# Calculated density and volume per atom for crystals of space group Cmcm

Using UPET and the PET-OMat-S method, we computed the density and volume per atom for 19 crystals of space group Cmcm, and the table gathers them in one place.

| crystal | density (g/cm³) | volume per atom (Å³) |
|---|---|---|
| CsKCl2 | 2.680 | 37.62 |
| InBr | 4.741 | 34.10 |
| CsCu2Cl3 | 3.643 | 27.83 |
| NdGa | 6.695 | 26.53 |
| ErAu | 12.976 | 23.31 |
| SiGe3 | 4.463 | 22.88 |
| ScZnPd | 6.859 | 17.49 |
| Hf3AlN | 11.400 | 16.79 |
| La3NbO7 | 6.143 | 15.27 |
| Al2Cu | 4.482 | 14.51 |
| SrLaFeO4 | 5.875 | 13.99 |
| NaCrF3 | 3.417 | 12.83 |
| NaBF4 | 2.408 | 12.62 |
| AlCu2 | 6.762 | 12.61 |
| VFeO4 | 3.799 | 12.44 |
| Co6Ir | 10.544 | 12.28 |
| AlMoB | 6.313 | 11.73 |
| WC | 13.949 | 11.66 |
| Al2O3 | 4.010 | 8.44 |

No crystal here exceeds CsKCl2 in volume per atom, which reaches 37.62 Å³, and none falls below Al2O3, at 8.44 Å³. Among these crystals, no consistent link between the volume per atom and the density stands out. To find a crystal's density, one divides the mean atomic mass by the volume per atom. Taking the mass in u and the volume in Å³, the quotient times 1.6605 is the density in g/cm³. If we separate the 5 crystals that contain aluminium from the rest, the mean volume per atom comes to 12.82 Å³ for that group and 20.06 Å³ for the others. Compare VFeO4 and Co6Ir. Their volume per atom hardly differs, at 12.44 Å³ and 12.28 Å³, while their density is clearly apart, at 3.799 g/cm³ and 10.544 g/cm³.